Collected below are 20 crystals that contain aluminium and their formation energy, elastic constant C13 and Young's modulus, each value the result of a PET-OMat-S calculation in UPET 0.3.1. Calculations of this kind cannot tell whether all of these crystals can actually be made, and some of them exist only on paper.

```
crystal      structure  formation energy (eV/atom)  C13 (GPa)  Young's modulus (GPa)
AlIn2As3         P-3m1                       -0.08         51                   57.0
Al5Au4Sn3        P-42m                       -0.29         67                   57.6
La2AlCo2As        P4mm                       -0.59         36                   62.8
SrAlSn           P-6m2                       -0.40          7                   66.8
Al3In3As5P        P3m1                       -0.34         29                   80.3
Al4SbAs2P        P-42m                       -0.40         48                   91.9
Al4Ga3As2N5        R3m                       -0.79          5                  102.1
AlGa2BAs4          R3m                       -0.14         34                  106.1
AlGaBAs3          P3m1                       -0.08         39                  113.8
AlGa4P4N           R3m                       -0.39         40                  118.6
HfAlCu2           P4mm                       -0.20        104                  123.3
Al2AsP            R-3m                       -0.27         70                  124.0
Al5As2N3         I-4m2                       -0.73        102                  130.6
Ti2Al5Co        P4/mmm                       -0.42         79                  178.1
Y3AlInN5           R3m                       -1.16         84                  188.6
AlGaNiRu          P4mm                       -0.52        121                  211.5
ScAl3Ga2N6        P3m1                       -1.14         91                  234.7
TiNbAl2Ru4        R-3m                       -0.69        149                  252.2
TiCrAlC          P-3m1                       -0.46         81                  260.1
Ti8Al2C3N3        P3m1                       -1.17         93                  311.2
```

As a rule, Young's modulus and elastic constant C13 rise together in this table. Not every pair fits. With a Young's modulus of 102.1 GPa, Al4Ga3As2N5 is ahead of AlIn2As3 at 57.0 GPa, but its elastic constant C13 of 5 GPa is lower than the 51 GPa of AlIn2As3. Split the table in two. The 4 crystals that contain titanium average 100 GPa in elastic constant C13, the remainder 58 GPa.